### Survey of band gap, electron affinity and ionisation energy in films that contain hafnium

We ran r2SCAN calculations in GPAW for 8 films that contain hafnium. The table gives the resulting band gap, electron affinity and ionisation energy for each of them.

| crystal | crystal structure | film | band gap (eV) | electron affinity (eV) | ionisation energy (eV) |
|---|---|---|---|---|---|
| Y2HfO5(001) | Cmcm | 5.4 Å | 3.005 | 1.1 | 4.15 |
| Hf2N2O(101) | I4/mmm | 11.2 Å | 2.753 | 2.4 | 5.18 |
| HfSnO4(100) | Cmmm | 13.4 Å | 2.049 | 5.7 | 7.77 |
| HfMoN2O2(001) | C2/m | 13.0 Å | 1.428 | 5.9 | 7.28 |
| HfSnS4(110) | Imma | 7.7 Å | 1.188 | 5.2 | 6.42 |
| ZrHfS4(100) | I-4m2 | 7.6 Å | 1.062 | 4.9 | 5.97 |
| HfC(0001) | P6_3/mmc | 7.0 Å | 0.993 | 3.1 | 4.13 |
| HfSiC2(11-20) | R3m | 5.0 Å | 0.224 | 3.5 | 3.77 |

HfSnO4(100) stands out with the highest ionisation energy in the table (7.77 eV), and HfSiC2(11-20) has the lowest ionisation energy (3.77 eV). As a rule, though not without exceptions, a crystal with a larger electron affinity in this table also has a higher ionisation energy. Compare HfSiC2(11-20) with Y2HfO5(001): the electron affinity is larger for HfSiC2(11-20) (3.5 eV against 1.1 eV), while the ionisation energy is lower (3.77 eV against 4.15 eV).